**Crystals that contain bismuth and their volume per atom and formation energy**

In this section I turn to 11 crystals that contain bismuth. Their volume per atom and formation energy, as listed below, come from calculations with MACE-MPA-0 that I carried out in MACE.

| crystal | structure | volume per atom (Å³) | formation energy (eV/atom) |
|---|---|---|---|
| IrBi2 | P2_1/c | 25.5 | -0.037 |
| Al2Ga3Bi2Sb3 | R3m | 31.2 | -0.080 |
| In4BiSb3 | Pmm2 | 36.9 | -0.081 |
| Cu3Au3Sn5Bi | P3m1 | 22.0 | -0.085 |
| Cu3BiS4 | I-42m | 20.6 | -0.221 |
| Pb4Bi2O | I4/mmm | 30.0 | -0.255 |
| BaNi2BiAs | I4mm | 23.0 | -0.464 |
| KZr2BiSe6 | P4/mmm | 28.7 | -0.852 |
| SnPbBi2Cl2O4 | Amm2 | 20.0 | -1.429 |
| KSn2BiO6 | Pmm2 | 14.2 | -1.661 |
| BaBiO3 | R-3 | 17.2 | -1.979 |

I find that volume per atom and formation energy tend to rise together: where the volume per atom is larger, the formation energy is usually higher as well. A counterexample: KZr2BiSe6 (volume per atom 28.7 Å³, formation energy -0.852 eV/atom) and Cu3Au3Sn5Bi (volume per atom 22.0 Å³, formation energy -0.085 eV/atom). The volume per atom of KZr2BiSe6 is larger, yet its formation energy is lower. I find another exception in In4BiSb3 and IrBi2. With a volume per atom of 36.9 Å³, In4BiSb3 exceeds IrBi2 (25.5 Å³), but the formation energy of In4BiSb3, -0.081 eV/atom, is lower than the -0.037 eV/atom found for IrBi2. The highest formation energy in the table belongs to IrBi2 and the lowest to BaBiO3. The mean formation energy is -1.331 eV/atom for the 4 crystals that contain oxygen and -0.260 eV/atom for all the others.

Whether all of these crystals can be synthesised is not something these calculations reveal, and some of them exist only on paper.